Each of the 9 point defects in crystals that contain oxygen in the table has been treated with PBEsol in the unnamed plane-wave code, and the gap between filled and empty levels, pair interaction energy and maximum atomic spin moment given there are the results of these calculations.

```
crystal    crystal structure                                       defect  gap between filled and empty levels (eV)  pair interaction energy, negative for attraction (eV)  max. spin moment of an atom (μB)
LuYTa2O8                  C2   middle pair of N dopants, cell of 24 atoms                                       0.3                                                  0.042                              1.08
LuVO4                 I4_1/a   close pair of Se dopants, cell of 24 atoms                                       0.1                                                 -0.804                              0.70
K2TaSbO6               Fm-3m    close pair of N dopants, cell of 40 atoms                                       0.0                                                 -0.512                              0.62
BiVO4                 I4_1/a     far pair of Cl dopants, cell of 24 atoms                                       0.2                                                 -0.408                              0.62
Al3GaO6                   Cm   middle pair of N dopants, cell of 30 atoms                                       1.0                                                  0.207                              0.57
ScInCdO4                 R3m   middle pair of N dopants, cell of 28 atoms                                       0.3                                                  0.110                              0.54
Y2TaNbO8                  C2      far pair of N dopants, cell of 24 atoms                                       0.2                                                 -0.109                              0.54
ZrTiPb2O6               P4mm  middle pair of Cl dopants, cell of 30 atoms                                       0.0                                                 -0.976                              0.53
Si2N2O                Cmc2_1  middle pair of Nb dopants, cell of 40 atoms                                       0.4                                                 -0.306                              0.45
```

Broadly speaking, pair interaction energy and gap between filled and empty levels move together: the crystals whose pair interaction energy is higher mostly show a larger gap between filled and empty levels. Counter to this trend, the pair interaction energy of LuYTa2O8 (middle pair of N dopants) (0.042 eV) is higher than that of Si2N2O (middle pair of Nb dopants) (-0.306 eV), and yet the gap between filled and empty levels of LuYTa2O8 (middle pair of N dopants) (0.3 eV) is smaller than that of Si2N2O (middle pair of Nb dopants) (0.4 eV). Of the crystals listed, Al3GaO6 (middle pair of N dopants) has the highest pair interaction energy, at 0.207 eV, and ZrTiPb2O6 (middle pair of Cl dopants) the lowest, at -0.976 eV.